Computed Poisson's ratio and band gap of crystals that contain fluorine

The values in the table were obtained from PBE calculations in Quantum ESPRESSO 7.5 and cover the Poisson's ratio and band gap of 17 crystals that contain fluorine.

```
crystal,Poisson's ratio,band gap (eV)
AgHF2 (R-3m),0.435,1.690
NaMnF3 (cubic perovskite),0.348,0.189
MnTlF3 (cubic perovskite),0.339,1.232
Cs2CdCl2F2 (I4/mmm),0.337,3.413
CsPbIF2 (P4/mmm),0.322,2.188
Ba3SrCl4F4 (I4mm),0.312,5.500
BaSrCl2F2 (Imma),0.311,5.684
Rb2SiF6 (Fm-3m),0.304,6.953
RbMnF3 (cubic perovskite),0.303,1.618
BaSr3Cl4F4 (I4mm),0.302,5.756
BaSrF4 (R-3m),0.301,6.525
NaScF4 (R-3m),0.294,6.158
CuPbPF (P4/mmm),0.292,0.000
RbF (rock salt),0.274,5.540
RbCaF3 (cubic perovskite),0.266,6.408
CuGePF (P4/mmm),0.261,0.000
Na2HF (P4/mmm),0.211,3.526
```

The values did not reveal any clear link between the Poisson's ratio and the band gap. The highest Poisson's ratio in the table was found for AgHF2 (0.435), the lowest Poisson's ratio for Na2HF (0.211). Although their Poisson's ratio was almost equal, at 0.303 for RbMnF3 and 0.302 for BaSr3Cl4F4, the band gap differed clearly, with 1.618 eV for RbMnF3 and 5.756 eV for BaSr3Cl4F4. We expected the PBE band gaps to fall short of measured values, as they usually do.